## Band gaps in a set of crystals that contain indium

This table covers band gaps for 16 crystals that contain indium. The numbers come from calculations. They were run in VASP 6.6.1 with HSE06. A separate method was used for the structures. They were relaxed with r2SCAN first. The atomic mass values are not results of the calculations. They follow from the composition in the formula.

| crystal | structure | band gap (eV) | mean atomic mass (u) |
|---|---|---|---|
| Ga3In4BSb8 | P3m1 | 0.0 | 103.33 |
| In6Sb5As | P3m1 | 0.0 | 114.39 |
| In2Pb2O5 | Ima2 | 2.4 | 80.45 |
| Ga2In3Sb2As3 | R3m | 0.0 | 95.22 |
| InCuSi2O6 | R3 | 2.1 | 33.05 |
| In2TeS | Ima2 | 0.4 | 97.32 |
| GaIn2Sb2As | Imm2 | 0.2 | 102.97 |
| In5AsP4 | R3m | 1.1 | 77.29 |
| GaIn4BN6 | Cm | 1.7 | 51.99 |
| InAu3BiSb | Cmme | 0.0 | 172.75 |
| Sc2GaInO6 | R3 | 4.9 | 37.04 |
| In2CdSnAs4 | I-42m | 0.3 | 95.06 |
| Al2Ga3In5Sb10 | Pm | 0.6 | 102.74 |
| AlIn2Sb3 | P3m1 | 0.8 | 103.65 |
| LiInC | half-Heusler | 0.8 | 44.59 |
| Al2Ga3InN6 | R3 | 3.3 | 38.50 |

Split the table into two groups. The 3 crystals that contain oxygen have a mean band gap of 3.1 eV. The rest average 0.7 eV. The band gap tends to go against the mean atomic mass. Crystals whose mean atomic mass is higher mostly have a band gap that is smaller. AlIn2Sb3 and Ga2In3Sb2As3 break this trend. AlIn2Sb3 has the higher mean atomic mass of the two, 103.65 u against 95.22 u. Yet its band gap is larger: 0.8 eV against 0.0 eV. A further exception follows. For In2Pb2O5, the mean atomic mass is 80.45 u. For LiInC, it is 44.59 u. So In2Pb2O5 has the higher mean atomic mass. But the band gap of In2Pb2O5 is larger, at 2.4 eV against 0.8 eV for LiInC.